**Table of elemental crystals with density of states near the Fermi level and volume per atom**

What follows is a table of 9 elemental crystals. The density of states near the Fermi level and volume per atom in it were calculated at the HSE06 level with the unnamed code.

```
crystal	structure	DOS within 0.2 eV of the Fermi level (states/eV per atom)	volume per atom (Å³)
Rh	P6_3/mmc	1.077	13.496
V	Fddd	0.879	13.251
Mo	Ibam	0.857	15.683
Rh	I4/mmm	0.777	13.834
Ir	I4/mmm	0.708	14.461
Ru	hcp	0.637	13.197
Mo	Fddd	0.525	15.692
Ti	Ibam	0.400	17.270
Bi	R-3m	0.045	36.006
```

There is a general tendency for the density of states near the Fermi level to be lower when the volume per atom is larger, but it is a tendency, not a strict rule. For Mo (Ibam) and Ru, the volume per atom is 15.683 Å³ and 13.197 Å³, and the density of states near the Fermi level is 0.857 states/eV per atom and 0.637 states/eV per atom. Here the crystal with the larger volume per atom has the higher density of states near the Fermi level, against the tendency. Of all the entries, Bi has the lowest density of states near the Fermi level (0.045 states/eV per atom), while Rh (P6_3/mmc) has the highest (1.077 states/eV per atom).